Band gap and volume per atom of crystals of space group P-43m that contain arsenic

The table below lists the band gap and volume per atom of 12 crystals of space group P-43m that contain arsenic, which we calculate with PBEsol in GPAW 26.7.0.

```
crystal,band gap (eV),volume per atom (Å³)
Ga4As3P,0.676,22.387
Al3SbAs4,0.000,25.091
AlIn3As4,0.222,26.632
Al4AsN3,0.000,13.092
Li4Mg4BiAs3,0.586,20.959
Si3As4,0.224,21.195
Cu3AsSe4,0.000,21.162
Ga3AlAs4,0.721,23.011
Ga3BAs4,0.557,20.385
Mg3SbAsP4,0.000,23.787
In4As3N,0.000,24.379
InB3As4,0.000,16.910
```

AlIn3As4 shows the largest volume per atom in the table, at 26.632 Å³, while Al4AsN3 has the smallest, at 13.092 Å³. In this table, volume per atom and band gap show no clear relation. Compare Li4Mg4BiAs3 and Si3As4: almost equal in volume per atom (20.959 Å³, 21.195 Å³), they part clearly in band gap (0.586 eV, 0.224 eV). Band gaps calculated with PBEsol are usually smaller than measured ones.